## Crystals of space group Cmmm: density and volume per atom

We calculated the density and volume per atom for 9 crystals of space group Cmmm using r2SCAN in VASP 6.6.1, and the results are gathered in the table.

```
crystal      density (g/cm³)  volume per atom (Å³)
Sc3AlN4                  4.2                  10.7
ScInN2                   6.4                  12.1
ZrSnO4                   6.0                  12.6
Al6Ni2CuPt3              9.6                  13.4
TiWSi4                   7.0                  13.7
Ga4TeSeO4                6.4                  14.2
CaZnCu4                  6.5                  15.3
AuPt3                   20.5                  15.8
TaW4Mo3                 15.5                  16.1
```

The density mostly follows the volume per atom. Crystals whose volume per atom is larger generally show a higher density. Ga4TeSeO4 runs against this trend. Its volume per atom is larger than that of Al6Ni2CuPt3 (14.2 Å³ against 13.4 Å³), yet its density is lower (6.4 g/cm³ against 9.6 g/cm³). A useful relation: density equals mean atomic mass over volume per atom. Taking the mass in u and the volume in Å³, the factor 1.6605 converts the result to g/cm³. At 16.1 Å³, TaW4Mo3 tops the table in volume per atom, while Sc3AlN4 sits at the bottom with 10.7 Å³.